The volume per atom and Young's modulus of selected elemental crystals, as calculated

For 9 elemental crystals, we report the volume per atom and Young's modulus as obtained from calculations with PW91, run in VASP 6.6.1.

| crystal | volume per atom (Å³) | Young's modulus (GPa) |
|---|---|---|
| Ru (fcc) | 13.89 | 464.26 |
| Pd (fcc) | 15.35 | 115.68 |
| W (bcc) | 16.24 | 370.71 |
| Ta (bcc) | 18.32 | 167.21 |
| Si (P6_3/mmc) | 20.43 | 151.26 |
| Si (diamond) | 20.44 | 152.90 |
| Si (I4/mmm) | 21.59 | 118.46 |
| Ge (P4_32_12) | 21.76 | 97.82 |
| Ba (bcc) | 62.57 | 14.38 |

Looking at the volume per atom and the Young's modulus side by side, one tends to fall as the other rises: a larger volume per atom mostly comes with a lower Young's modulus. One departure from this trend is Si (diamond): its volume per atom of 20.44 Å³ is larger than that of Pd (15.35 Å³), yet its Young's modulus, 152.90 GPa, is higher than the 115.68 GPa of Pd.